### A table of work function and density of states near the Fermi level for films with (110) faces that contain nitrogen

We begin with a table of 13 films with (110) faces that contain nitrogen. It shows the work function and density of states near the Fermi level of each crystal, calculated in VASP 6.6.1 with PBE.

```
crystal,crystal structure,film,work function (eV),DOS within 0.2 eV of the Fermi level (states/eV per atom)
Hf3CN2(110),I4/mmm,6.9 Å,2.611,0.23
Ti2CN(110),P4/mmm,6.4 Å,3.504,0.32
CoN(110),zinc blende,6.0 Å,5.069,0.78
Ti2N(110),I4_1/amd,5.9 Å,3.288,1.03
Ti3NbN4(110),P4/mmm,10.8 Å,2.986,0.43
ZrInCN(110),–,"9 Å, In at the surface",3.536,0.21
TiN(110),rock salt,13.5 Å,3.121,0.44
Li2Zn3CuN3(110),–,"10 Å, Cu at the surface",4.587,0.06
Zr2AlInC2N2(110),–,"9 Å, Al at the surface",3.953,0.23
Zr2HfTi2N5(110),I4/mmm,8.9 Å,2.295,0.47
Ga2B5N7(110),–,"9 Å, Ga at the surface",3.109,0.20
MoN(110),I4/mmm,6.0 Å,3.753,0.27
Ti2CrN3(110),–,"9 Å, Cr at the surface",4.272,0.54
```

Of the crystals in the table, Ti2N(110) has the highest density of states near the Fermi level, 1.03 states/eV per atom, and Li2Zn3CuN3(110) has the lowest, 0.06 states/eV per atom. We find no clear connection between density of states near the Fermi level and work function among these crystals. The 6 crystals that contain titanium have a mean density of states near the Fermi level of 0.54 states/eV per atom, while the others have a mean of 0.28 states/eV per atom.